# Density, volume per atom and density of states near the Fermi level of crystals that contain carbon

Here are 11 crystals that contain carbon. We calculated their density, volume per atom and density of states near the Fermi level with r2SCAN+SOC, using the unnamed code.

```
crystal,density (g/cm³),volume per atom (Å³),DOS within 0.2 eV of the Fermi level (states/eV per atom)
Ti2CN (Pmmn),5.16,9.8,0.28
Ti3C2N (P-3m1),5.07,9.9,0.22
Nb2W2CN3 (P3m1),11.95,10.5,0.26
ZrTi2C3 (Immm),5.53,11.2,0.13
TiV2C (Cmcm),5.86,11.5,0.66
Hf2TiC3 (I4/mmm),10.37,11.8,0.12
Hf3C2N (P-3m1),13.01,12.2,0.15
Zr3C2N (P-3m1),6.76,12.8,0.17
Zr3C2 (P-3m1),6.28,15.7,0.52
Si3Ge2C (P3m1),3.83,17.5,0.08
Ge3Pb2C (P3m1),7.34,24.3,0.16
```

For the density, the two ends are Hf3C2N at 13.01 g/cm³ and Si3Ge2C at 3.83 g/cm³. What about the volume per atom and the density? In this table I don't see a clear link between them. Here is the rule. Divide the mean atomic mass by the volume per atom. With u and Å³, multiply the result by 1.6605. That gives the density in g/cm³. Follow one element down its group: Ti3C2N 5.07 g/cm³, Zr3C2N 6.76 g/cm³, Hf3C2N 13.01 g/cm³. The density increases at every step.